Listed: effective hole mass and mean nearest-neighbour distance of 7 crystals of four elements. All values were calculated with r2SCAN in VASP 6.6.1.

| crystal | structure | hole mass (mₑ) | mean nearest-neighbour distance (Å) |
|---|---|---|---|
| Mg3CdSeS3 | R3m | 0.63 | 2.480 |
| Sc3Al3In2N8 | Cm | 0.53 | 2.082 |
| Na2SrPbS4 | I-42m | 1.32 | 2.628 |
| RbYBr2Cl2 | R3m | 1.33 | 2.884 |
| LaLu2ScS6 | Pmn2_1 | 0.64 | 2.641 |
| Al2In6AsP7 | P3m1 | 0.27 | 2.486 |
| Cs2ZrI3Br3 | R3m | 0.82 | 3.025 |

Of all entries, the mean nearest-neighbour distance is largest for Cs2ZrI3Br3, at 3.025 Å, and smallest for Sc3Al3In2N8, at 2.082 Å. Where the mean nearest-neighbour distance is larger, the effective hole mass is mostly larger too. An exception is LaLu2ScS6: its mean nearest-neighbour distance is larger than that of Na2SrPbS4 (2.641 Å against 2.628 Å), yet its effective hole mass is smaller (0.64 mₑ against 1.32 mₑ). A clear difference in the effective hole mass (1.32 mₑ against 0.64 mₑ) is found between Na2SrPbS4 and LaLu2ScS6, despite almost equal mean nearest-neighbour distances (2.628 Å against 2.641 Å).